## Computed density of states near the Fermi level and mean nearest-neighbour distance of crystals of space group Immm

The density of states near the Fermi level and mean nearest-neighbour distance in the following table are calculated values. They were obtained with PBE+D3(BJ) in VASP for 6 crystals of space group Immm. Unlike the other columns, the mean atomic mass comes straight from the formula and not from the calculations.

```
crystal  mean atomic mass (u)  DOS within 0.2 eV of the Fermi level (states/eV per atom)  mean nearest-neighbour distance (Å)
TaGaF5                   49.4                                                        0.7                               1.9867
Sb2Te3                  125.3                                                        0.6                               3.0802
PdAsSe                   86.8                                                        0.6                               2.6495
CoP4                     36.6                                                        0.5                               2.3133
In3Sb2N                 100.3                                                        0.3                               2.5785
IrP4                     63.2                                                        0.3                               2.3387
```

The largest mean nearest-neighbour distance in the table belongs to Sb2Te3 and the smallest mean nearest-neighbour distance to TaGaF5. On the whole, the mean nearest-neighbour distance rises with the mean atomic mass: where the mean atomic mass is higher, the mean nearest-neighbour distance is mostly larger too. Not every pair fits. Take TaGaF5 (mean atomic mass 49.4 u, mean nearest-neighbour distance 1.9867 Å) and CoP4 (mean atomic mass 36.6 u, mean nearest-neighbour distance 2.3133 Å): TaGaF5 has the higher mean atomic mass, yet its mean nearest-neighbour distance is smaller.